# Table of work function and net spin moment per atom, films that contain arsenic

The table lists 6 films that contain arsenic with their work function and net spin moment per atom, calculated with r2SCAN in the unnamed code. The calculations used structures previously relaxed with PBE.

| crystal | crystal structure | film | work function (eV) | net moment per atom (μB) |
|---|---|---|---|---|
| GdCuAs2(100) | P4/nmm | 7.9 Å | 4.00 | 1.76 |
| CrAs(010) | Pnma | 5.4 Å | 4.72 | 1.51 |
| Mn2AlAs(100) | P2_1 | 4.7 Å | 4.22 | 1.65 |
| Mn4Al2SbAs(100) | – | 10 Å, As at the surface | 4.17 | 1.58 |
| MnCuAs(010) | Pnma | 7.4 Å | 4.36 | 1.38 |
| FeMoAs2(100) | Pmn2_1 | 10.0 Å | 4.54 | 0.67 |

Of all entries, the work function is largest for CrAs(010), at 4.72 eV, and smallest for GdCuAs2(100), at 4.00 eV. As a rule, the work function falls as the net spin moment per atom rises in this table. An exception is CrAs(010): its net spin moment per atom is larger than that of MnCuAs(010) (1.51 μB against 1.38 μB), yet its work function is larger (4.72 eV against 4.36 eV).